**Band gap on the k-point mesh and maximum atomic spin moment of crystals that contain cobalt**

This entry gives band gap on the k-point mesh and maximum atomic spin moment for 21 crystals that contain cobalt. The values come from PBE+U calculations in VASP 6.6.1. A gap below 0.1 eV counts as zero.

```
crystal,gap on the k-point mesh (eV),max. spin moment of an atom (μB)
CsZnCoF6 (Imma),1.4,3.2
CoAg2F4 (Pbam),0.9,2.8
Rb2Co6O7 (Pnnm),1.6,2.6
Ba2SrCo2O6 (I4/mmm),0.9,2.9
NaTi4Co3O12 (Immm),0.0,2.7
Eu5Co2C6 (R-3m),0.0,6.9
Gd4InCo (F-43m),0.0,7.0
Rb4Co2O5 (C2/c),1.8,2.9
InCo2AsO6 (R3),0.7,2.7
Ba2SrCo3O6 (P6_322),1.4,2.5
Li2MnCoF7 (C2/m),1.1,3.9
ScV3CoO8 (Cc),1.4,2.7
Co3Ni2AgO8 (R3m),0.2,1.8
BaCo2As2O8 (R-3),2.2,2.7
CoPb2TeO6 (P2_1/c),1.8,2.7
CsTlCoF6 (Imma),1.0,2.8
LiCoCu2F7 (C2/c),0.4,2.9
K3Mn2CoF9 (P-1),3.4,4.7
Co2Hg2OF6 (I4_1/amd),0.0,2.8
Cr3Fe2CoO8 (Cm),1.1,4.2
Li5Mn5Co2O12 (C2),0.7,4.5
```

Sorting by maximum atomic spin moment does not put the band gap on the k-point mesh in any clear order. The maximum atomic spin moment of Gd4InCo is 7.0 μB, the largest here. The maximum atomic spin moment of Co3Ni2AgO8 is 1.8 μB, the smallest here. The mean maximum atomic spin moment is 2.9 μB over the 13 crystals that contain oxygen. Over the others it is 4.3 μB.